Lattice parameter c, mean nearest-neighbour distance and formation energy of crystals of space group I-42d that contain selenium

The following table contains calculated values of the lattice parameter c, mean nearest-neighbour distance and formation energy for 6 crystals of space group I-42d that contain selenium. The calculations were carried out in SIESTA 5.4.2 with LDA.

| crystal | c (Å) | mean nearest-neighbour distance (Å) | formation energy (eV/atom) |
|---|---|---|---|
| NaAlSe2 | 9.05 | 2.4956 | -1.078 |
| LiAlSe2 | 10.72 | 2.4146 | -1.123 |
| AlAgSe2 | 10.88 | 2.4391 | -0.547 |
| TlCuSe2 | 11.79 | 2.4649 | -0.137 |
| ScCuSe2 | 11.80 | 2.4407 | -0.914 |
| InAgSe2 | 11.84 | 2.5972 | -0.329 |

InAgSe2 is found to have the largest lattice parameter c in the table (11.84 Å), while NaAlSe2 has the smallest (9.05 Å). As a rule, the crystals with the larger lattice parameter c are also those with the higher formation energy. LiAlSe2 and NaAlSe2 run against this tendency. Although LiAlSe2 has the larger lattice parameter c (10.72 Å, compared with 9.05 Å for NaAlSe2), its formation energy of -1.123 eV/atom is lower than the -1.078 eV/atom of NaAlSe2.